For 9 sheets that contain chlorine, we calculated the energy above the bulk, band gap, layer spacing and maximum atomic spin moment with rev-vdW-DF2 in VASP, and the results are collected in the table below.

```
crystal       form  energy above the bulk (J/m²)  band gap (eV)  layer spacing (Å)  max. spin moment of an atom (μB)
FeCl3     2 layers                          0.22          0.233               5.80                              3.83
CuCl2     3 layers                          0.22          0.000               5.71                              0.46
Cr2Cl3F3  2 layers                          0.23          0.717               5.21                              2.84
VClO      2 layers                          0.23          0.000               7.86                              1.87
MoCl3     2 layers                          0.23          0.389               6.09                              0.80
FeCl2     4 layers                          0.24          0.000               5.90                              3.50
NiCl2     3 layers                          0.25          0.866               5.71                              1.42
Ag2ReCl6  2 layers                          0.28          0.654               5.47                              2.27
Fe2AsCl   3 layers                          0.37          0.000               6.03                              2.29
```

For these crystals, knowing the energy above the bulk gives little indication of the band gap.